**Ionisation energy, band gap and electron affinity of films with (0001) faces**

This covers 12 films with (0001) faces. For each one the table gives ionisation energy, band gap and electron affinity, calculated with LDA in VASP. The structures were relaxed with PBEsol before these calculations.

```
crystal,crystal structure,film,ionisation energy (eV),band gap (eV),electron affinity (eV)
Sc2O3(0001),R-3c,4.7 Å,4.28,2.523,1.8
Si3N4(0001),P6_3/m,4.4 Å,6.11,1.242,4.9
Lu2O3(0001),P-3m1,11.4 Å,6.79,3.543,3.2
LiNbO3(0001),R-3,18.9 Å,7.06,3.934,3.1
CdSnO3(0001),R-3,20.0 Å,6.76,1.359,5.4
Sn3N4(0001),P6_3/m,6.9 Å,5.52,0.198,5.3
Ti3Zn2O8(0001),R-3m,9.4 Å,7.12,2.401,4.7
Al2O3(0001),P3_121,5.5 Å,7.16,3.412,3.8
Rh2O3(0001),R-3c,6.9 Å,5.21,0.228,5.0
Al2S3(0001),R-3c,5.4 Å,6.13,1.934,4.2
GeO2(0001),P3_221,5.7 Å,8.44,2.000,6.4
Y2O3(0001),R-3c,10.0 Å,3.92,2.520,1.4
```

Crystals with a larger band gap mostly have a smaller electron affinity. It's a tendency, not a rule. The trend breaks for Lu2O3(0001) and Y2O3(0001). Their band gaps are 3.543 eV and 2.520 eV, their electron affinities 3.2 eV and 1.4 eV. So Lu2O3(0001) has the larger band gap but a larger electron affinity. Of all these crystals, GeO2(0001) has the largest electron affinity and Y2O3(0001) the smallest. The values are 6.4 eV and 1.4 eV.